The densities of states near the Fermi level given here for 11 crystals of two elements are results of PBE calculations run in CP2K. Structure relaxation had been done separately with PBEsol. Unlike the other columns, the mean atomic mass is not calculated but taken from the formula.

| crystal | structure | DOS within 0.2 eV of the Fermi level (states/eV per atom) | mean atomic mass (u) |
|---|---|---|---|
| AlAg | P4/nmm | 0.25 | 67 |
| AlRh3 | P-6m2 | 1.20 | 84 |
| TaSi2 | P6_422 | 0.36 | 79 |
| TaP4 | C2/c | 0.38 | 61 |
| Ru2B3 | P6_3/mmc | 0.20 | 47 |
| Mn3Co5 | Im-3m | 0.89 | 57 |
| Hf2W | Cmmm | 1.32 | 180 |
| NiRu2 | P-3m1 | 1.38 | 87 |
| PdPb2 | I4/mcm | 0.49 | 174 |
| Cu2As | P4/nmm | 0.32 | 67 |
| Nb3In | Pm-3n | 1.46 | 98 |

In general, the density of states near the Fermi level is higher where the mean atomic mass is higher. The tendency does not hold for TaSi2 and Mn3Co5. Although TaSi2 has a higher mean atomic mass, 79 u against 57 u, its density of states near the Fermi level of 0.36 states/eV per atom is lower than the 0.89 states/eV per atom of Mn3Co5. The density of states near the Fermi level ranges from 0.20 states/eV per atom for Ru2B3 to 1.46 states/eV per atom for Nb3In.